Computed values: band gaps of crystals that contain calcium

VASP was used with DD-r2SCANH to calculate the band gaps of 6 crystals that contain calcium. The table gives the results. Relaxation of the structures was done first, with HSE06. The mean atomic mass comes from the formula alone. No calculation is needed for it.

| crystal | structure | band gap (eV) | mean atomic mass (u) |
|---|---|---|---|
| Ca2Ti2S3O3 | Fmm2 | 1.75 | 32.01 |
| SrCaTi2O6 | P4/mmm | 3.63 | 31.94 |
| CaTiO3 | cubic perovskite | 3.67 | 27.19 |
| BaCaSn2O6 | P4/mmm | 4.11 | 51.08 |
| CaTiO3 | I4/mcm | 4.27 | 27.19 |
| SrCaSn2O6 | P4/mmm | 4.54 | 46.11 |

Here the mean atomic mass does not follow the band gap in any clear pattern. For SrCaSn2O6, the band gap is 4.54 eV. No other crystal here reaches that. At the other end stands Ca2Ti2S3O3, with 1.75 eV. These calculations do not tell whether each crystal can be made. Some of them are only hypothetical.